Computed Young's modulus, longitudinal speed of sound and minimum optical phonon frequency for crystals that contain scandium

The table collects the calculated Young's modulus, longitudinal speed of sound and minimum optical phonon frequency of 16 crystals that contain scandium, obtained with PET-OMAD-S as implemented in UPET.

| crystal | Young's modulus (GPa) | longitudinal speed of sound (km/s) | min. optical phonon at Γ (cm⁻¹) |
|---|---|---|---|
| ScAlO3 (R3c) | 253.24 | 8.8 | 236.2 |
| YSc2AlN4 (Cm) | 306.69 | 8.5 | 180.3 |
| Y3Sc4N7 (C2/m) | 325.23 | 8.3 | 144.4 |
| Sc2AlInN4 (C2/m) | 300.43 | 8.1 | 158.5 |
| Sc3HfN4 (Pm-3m) | 412.93 | 8.0 | 198.4 |
| Sc5InN6 (Cm) | 186.64 | 7.6 | 127.6 |
| Sc2AlIn2N5 (R3m) | 298.99 | 7.5 | 91.6 |
| YSc3Al2N6 (Cm) | 155.87 | 7.5 | 122.7 |
| ScInN2 (P-3m1) | 291.79 | 7.2 | 77.5 |
| Y6ScGaN8 (P2/m) | 249.52 | 7.1 | -61.4 |
| LaScO3 (P-6m2) | 102.05 | 6.5 | 127.8 |
| ScInN2 (I-42d) | 115.94 | 6.1 | 128.9 |
| ScPdSi (Pnma) | 165.92 | 5.9 | 101.6 |
| Sc5GaAs6 (P4/mmm) | 108.82 | 5.2 | 35.6 |
| NaLiSc2Te4 (P4/mmm) | 71.33 | 4.1 | 36.0 |
| ScAuTeS (Pmm2) | 73.95 | 3.4 | 55.5 |

The Young's modulus is highest for Sc3HfN4 (412.93 GPa) and lowest for NaLiSc2Te4 (71.33 GPa). In most cases, the longitudinal speed of sound is higher where the Young's modulus is higher.

One deviation is seen for Sc3HfN4 compared with ScAlO3: the Young's modulus is higher for Sc3HfN4 (412.93 GPa) than for ScAlO3 (253.24 GPa), whereas the longitudinal speed of sound of Sc3HfN4 (8.0 km/s) is lower than that of ScAlO3 (8.8 km/s). A mean Young's modulus of 264.40 GPa is obtained for the 10 crystals that contain nitrogen, and one of 129.22 GPa for the rest. In the table, negative phonon frequencies denote imaginary frequencies, which indicate that the structure is not stable in this form.